This covers 6 germanium-doped crystals that contain carbon. For each one the table gives change in volume per atom and gap between filled and empty levels, calculated with PBEsol in Quantum ESPRESSO 7.5.

| crystal | crystal structure | defect | change in volume (%) | gap between filled and empty levels (eV) |
|---|---|---|---|---|
| SiCO4 | P1 | Ge-doped, cell of 24 atoms | 5.7 | 5.145 |
| LiHC2O2 | P-1 | Ge-doped, cell of 36 atoms | 4.8 | 1.727 |
| Si4SnC5 | P3m1 | Ge-doped, cell of 30 atoms | 0.9 | 0.809 |
| SiC | zinc blende | Ge-doped, cell of 32 atoms | 5.0 | 0.296 |
| SnC | zinc blende | Ge-doped, cell of 32 atoms | 3.9 | 0.286 |
| SiPbC2 | P3m1 | Ge-doped, cell of 48 atoms | 0.5 | 0.000 |

- For change in volume per atom, Ge-doped SiCO4 is at the top with 5.7 %. Ge-doped SiPbC2 is at the bottom with 0.5 %.
- There is a rough trend. A larger gap between filled and empty levels mostly comes with a larger change in volume per atom.
- It doesn't hold for every pair. Ge-doped LiHC2O2 has a gap between filled and empty levels of 1.727 eV and Ge-doped SiC one of 0.296 eV. Still, the change in volume per atom of Ge-doped LiHC2O2 (4.8 %) is smaller than that of Ge-doped SiC (5.0 %).